The volume per atom and estimated Vickers hardness of 6 crystals that contain aluminium were calculated with SevenNet-l3i5, using SevenNet, and are collected in the table.

```
crystal             volume per atom (Å³)  estimated Vickers hardness (GPa)
Al5AsP4 (Imm2)                      21.3                               6.0
AlGaInP3 (Imm2)                     22.7                               5.7
AlGa4InAs6 (P3m1)                   24.8                               4.2
Al2In4As5P (Cm)                     27.0                               3.9
AlGa2In5Sb5P3 (Pm)                  30.1                               2.9
Al2In2Sb3As (Pmm2)                  31.4                               2.6
```

The volume per atom ranges from 21.3 Å³ for Al5AsP4 to 31.4 Å³ for Al2In2Sb3As. The order by volume per atom is precisely the reverse of the order by estimated Vickers hardness.